The table below lists the calculated lattice parameter a and net spin moment per atom of 12 crystals of space group Pmc2_1 that contain phosphorus, obtained with PBE in VASP 6.6.1.

```
crystal,a (Å),net moment per atom (μB)
Fe3NiP2,3.544,0.6
Mn2FeCoP2,3.496,1.0
Fe2Ni2SiP,3.547,0.5
Mn3NiP2,3.471,0.0
Fe3CuSbP,3.663,0.6
Cr3PtAsP,3.445,0.0
Fe3NiAsP,3.558,0.6
Mn2AsP,3.304,0.8
Mn2FeNiP2,3.456,1.0
FeCo2WP2,3.597,0.4
VFe2NiP2,3.404,0.0
MnRuP2,2.988,0.1
```

At the top of the range stands Fe3CuSbP, with a lattice parameter a of 3.663 Å. At the bottom stands MnRuP2, with 2.988 Å. Plotted against each other, lattice parameter a and net spin moment per atom would show no clear trend in this table. As for making these crystals, the calculations leave the question open. Some of them exist only on paper.